The table below lists the work function and density of states near the Fermi level of 7 films that contain indium, all calculated with WC in GPAW 26.7.0. We used structures that had previously been relaxed with PBE.

| crystal | crystal structure | film | work function (eV) | DOS within 0.2 eV of the Fermi level (states/eV per atom) |
|---|---|---|---|---|
| InAu2Pd6Sb3(100) | – | 8 Å, Au at the surface | 5.038 | 0.607 |
| InPd2Sb(100) | – | 8 Å, In at the surface | 4.548 | 0.449 |
| ZrInCuBi(100) | P4/nmm | 4.2 Å | 4.340 | 0.516 |
| In2Pt(111) | antifluorite | 14.9 Å | 4.183 | 0.419 |
| In2AuSn2(001) | C2/m | 12.7 Å | 4.056 | 0.493 |
| InBi(100) | P4/nmm | 9.9 Å | 4.042 | 0.413 |
| AlInSbAs(11-20) | R3m | 7.9 Å | 3.953 | 0.268 |

Crystals with a larger work function mostly show a higher density of states near the Fermi level too, although not every pair need follow this. One departure concerns InPd2Sb(100) and ZrInCuBi(100). With 4.548 eV, InPd2Sb(100) has a larger work function than ZrInCuBi(100) with 4.340 eV, but its density of states near the Fermi level is lower: 0.449 states/eV per atom compared with 0.516 states/eV per atom. At the top end of the density of states near the Fermi level values sits InAu2Pd6Sb3(100) with 0.607 states/eV per atom. At the bottom end is AlInSbAs(11-20) with 0.268 states/eV per atom.